The table lists the volume per atom and effective electron mass of 16 crystals that contain scandium. All values were calculated with LAK in VASP 6.6.1.

| crystal | structure | volume per atom (Å³) | electron mass (mₑ) |
|---|---|---|---|
| ScGaIn4N6 | P3 | 15.161 | 0.19 |
| ScZnAlSnN4 | Pm | 13.278 | 0.22 |
| ScTaSn2O6 | Fm-3m | 13.742 | 0.29 |
| YSc2InN4 | P2/m | 12.869 | 0.36 |
| Sc2Sn2O7 | C2/m | 14.727 | 0.47 |
| Sc3AlN4 | P-43m | 13.749 | 0.48 |
| Sc2AlInO6 | R3 | 11.376 | 0.50 |
| Sc4InN5 | I4/m | 11.955 | 0.53 |
| BaSrScBiO6 | R3 | 14.736 | 0.61 |
| La2ScGaO6 | Fm-3m | 12.829 | 0.65 |
| ScInN2 | R-3m | 12.337 | 0.76 |
| Ba2ScTaO6 | Pmm2 | 14.497 | 0.76 |
| KScHf2O6 | Pmm2 | 14.235 | 0.91 |
| GdScO3 | P3m1 | 13.082 | 1.05 |
| Sc6AsN5 | P31m | 16.368 | 1.06 |
| ScNbSi2O8 | I-4m2 | 10.552 | 2.29 |

No clear trend links the effective electron masses to the volumes per atom in these data. The effective electron mass is largest for ScNbSi2O8, at 2.29 mₑ, and smallest for ScGaIn4N6, at 0.19 mₑ.